Net spin moments per atom of crystals of three elements

For 8 crystals of three elements, we calculated the net spin moments per atom. The calculations used PBEsol and were carried out in VASP. The mean atomic mass needs no simulation. Each formula determines it.

```
crystal    structure  net moment per atom (μB)  mean atomic mass (u)
Al3Co2Rh      P4/mmm                      0.01                    50
NaVO2           R-3m                      0.50                    26
VAgTe2          R-3m                      0.52                   104
Zr2VN       P6_3/mmc                      0.31                    62
Co7PtSi4        Pmm2                      0.10                    60
Mn3Fe3Sn2       P4mm                      1.63                    71
FeNi2Pt2        R-3m                      0.87                   113
CoPdSi          Amm2                      0.18                    64
```

Crystals with a higher mean atomic mass tend to have a larger net spin moment per atom as well. Co7PtSi4 and NaVO2 break the pattern. The mean atomic mass of Co7PtSi4, 60 u, is higher than the 26 u of NaVO2. Even so, its net spin moment per atom is smaller: 0.10 μB against 0.50 μB. Mn3Fe3Sn2 has the largest net spin moment per atom in the table. The smallest belongs to Al3Co2Rh.